Computed mean nearest-neighbour distance, density and band gap for crystals of space group P6_3mc that contain phosphorus

For this table we took 9 crystals of space group P6_3mc that contain phosphorus and ran PBE calculations in Quantum ESPRESSO to get their mean nearest-neighbour distance, density and band gap. Unlike the other columns, the mean atomic mass needed no calculation, since the formula fixed it.

| crystal | mean nearest-neighbour distance (Å) | density (g/cm³) | band gap (eV) | mean atomic mass (u) |
|---|---|---|---|---|
| PH4F | 1.50 | 0.916 | 5.4 | 9.0 |
| AlPO4 | 1.57 | 1.873 | 5.3 | 20.3 |
| Ba3AlPO7 | 1.87 | 4.402 | 3.4 | 48.5 |
| Ba3GaPO7 | 1.89 | 4.640 | 3.3 | 52.1 |
| Ba3BPO7 | 1.79 | 4.679 | 3.4 | 47.1 |
| CaIn2SbP | 2.83 | 4.808 | 0.0 | 84.5 |
| SrIn2SbP | 2.86 | 5.052 | 0.2 | 94.0 |
| BaIn2SbP | 2.90 | 5.252 | 0.4 | 103.9 |
| ScVSbP | 2.52 | 5.525 | 0.0 | 62.2 |

As a tendency rather than a strict rule, the crystals with the higher densities had the smaller band gaps. BaIn2SbP and CaIn2SbP were among the cases that broke the trend. With 5.252 g/cm³, BaIn2SbP had a density that was higher than the 4.808 g/cm³ of CaIn2SbP, and still its band gap of 0.4 eV was larger than the 0.0 eV of CaIn2SbP. Swapping one element for the next one down its group, as in CaIn2SbP 0.0 eV, SrIn2SbP 0.2 eV, BaIn2SbP 0.4 eV, raised the band gap at each step. Calculations like these did not tell us whether all of these crystals can be made, and some of them exist only on paper.